# Elastic constant C12, mean nearest-neighbour distance and Young's modulus of crystals that contain niobium

We calculated the elastic constant C12, mean nearest-neighbour distance and Young's modulus of 8 crystals that contain niobium with PBEsol. The runs were done in VASP. The table shows the results.

```
crystal	structure	C12 (GPa)	mean nearest-neighbour distance (Å)	Young's modulus (GPa)
TaNbTe8	P422	20.05	2.87	53.2
YNbPd	I4mm	60.33	2.84	95.5
NbRuMo2	P4/mmm	196.18	2.71	252.8
TiNbSi	P-62m	117.25	2.56	240.7
HfNbSi	P3m1	85.33	2.56	113.8
NbNiSi	half-Heusler	143.59	2.44	204.4
Hf2NbCN2	I4mm	256.05	2.22	447.5
Ba2TiNbO6	Fm-3m	106.20	2.18	267.2
```

The elastic constant C12 and the Young's modulus tend to rise together. A higher elastic constant C12 mostly goes with a higher Young's modulus. One exception is NbNiSi. It has a higher elastic constant C12 than Ba2TiNbO6 (143.59 GPa against 106.20 GPa), but a lower Young's modulus (204.4 GPa against 267.2 GPa). The elastic constant C12 is highest for Hf2NbCN2 (256.05 GPa) and lowest for TaNbTe8 (20.05 GPa).